Table contents: elastic constant C12, elastic constant C13, formation energy and maximum zone-centre phonon frequency without LO shift of 14 crystals of four elements, from PBEsol calculations performed with VASP 6.6.1. It is not established by these calculations that all listed crystals can be synthesised, and some of them exist only as models.

```
crystal	structure	C12 (GPa)	C13 (GPa)	formation energy (eV/atom)	max. phonon at Γ, no LO shift (cm⁻¹)
YGa2InO6	R3	162.4	118	-2.266	620.56
Al4CN2O	I-42m	153.6	140	-1.378	817.96
Zn2GaPN4	I-4	140.7	156	-0.574	864.93
Sc2Al3InN6	P-3m1	129.3	94	-1.278	733.81
SrCaNb2O6	P4/mmm	87.4	91	-2.919	686.14
Cd6TeSe3S2	P31m	45.1	38	-0.542	275.53
Mg3Zn2CdSe6	P31m	44.1	37	-0.914	290.07
CdSnPbSe3	P3m1	43.2	47	-0.477	157.14
Be2Cd2TeSe3	P3m1	38.9	38	-0.496	530.62
SrCaPBr	P4/mmm	31.9	11	-1.494	211.15
LiGaHg2Te4	I-4	30.1	29	-0.357	344.71
Ga3In2As4P	I-4m2	25.6	49	-0.253	325.16
KMnCuS2	I-4m2	21.0	20	-0.715	283.21
RbCaInP2	P-4m2	20.9	11	-0.532	319.35
```

Crystals with a higher maximum zone-centre phonon frequency without LO shift tend to have a higher elastic constant C13. RbCaInP2 deviates from this trend: its maximum zone-centre phonon frequency without LO shift (319.35 cm⁻¹) exceeds that of CdSnPbSe3 (157.14 cm⁻¹), yet its elastic constant C13 (11 GPa) is lower than that of CdSnPbSe3 (47 GPa). The maximum zone-centre phonon frequency without LO shift ranges from 157.14 cm⁻¹ for CdSnPbSe3 to 864.93 cm⁻¹ for Zn2GaPN4. Averaged over the 3 crystals that contain nitrogen, the maximum zone-centre phonon frequency without LO shift is 805.57 cm⁻¹. The other crystals average 367.60 cm⁻¹.